**Selenium vacancies in crystals that contain selenium: maximum gap near the Fermi level, maximum shift of a host atom and defect formation energy**

For 9 selenium vacancies in crystals that contain selenium, I calculated maximum gap near the Fermi level, maximum shift of a host atom and defect formation energy with PBEsol in the unnamed code, and the table collects them.

```
crystal     crystal structure                                                      defect  max. gap near the Fermi level (eV)  max. shift of a host atom (Å)  defect formation energy (eV)
SrAgBiSe3              P2_1/m  Se vacancy (next to 1 Ag, 2 Bi and 3 Sr), cell of 23 atoms                                 1.0                          0.423                          1.89
ZnSe                      R3m                  Se vacancy (site 2 of 4), cell of 31 atoms                                 1.2                          0.698                          3.58
Zn3Te2Se                I-4m2                                Se vacancy, cell of 29 atoms                                 1.5                          0.770                          3.34
ZnCd5Se3S3               P3m1                  Se vacancy (site 2 of 3), cell of 47 atoms                                 0.8                          0.819                          2.55
Zn2Cd2SeS3               P3m1                 Se vacancy (next to 4 Cd), cell of 47 atoms                                 1.1                          0.587                          1.81
Th2SeN2                I4/mmm                                Se vacancy, cell of 24 atoms                                 1.2                          0.049                          4.33
Mg3Zn3SeS5               P3m1                                Se vacancy, cell of 47 atoms                                 1.5                          0.603                          3.55
Zn4TeSe3                  R3m                  Se vacancy (site 2 of 3), cell of 31 atoms                                 0.7                          0.767                          3.56
Sn3Se5S                     –           Se vacancy (site 1 of 5), sheet, cell of 26 atoms                                 0.4                          0.510                          1.25
```

There's no obvious connection between defect formation energy and maximum shift of a host atom in these numbers. The largest maximum shift of a host atom in the table belongs to the Se vacancy in ZnCd5Se3S3 at 0.819 Å, and the smallest to the Se vacancy in Th2SeN2 at 0.049 Å. Averaged over the 6 crystals that contain zinc, the maximum shift of a host atom is 0.707 Å, compared with 0.327 Å for the rest.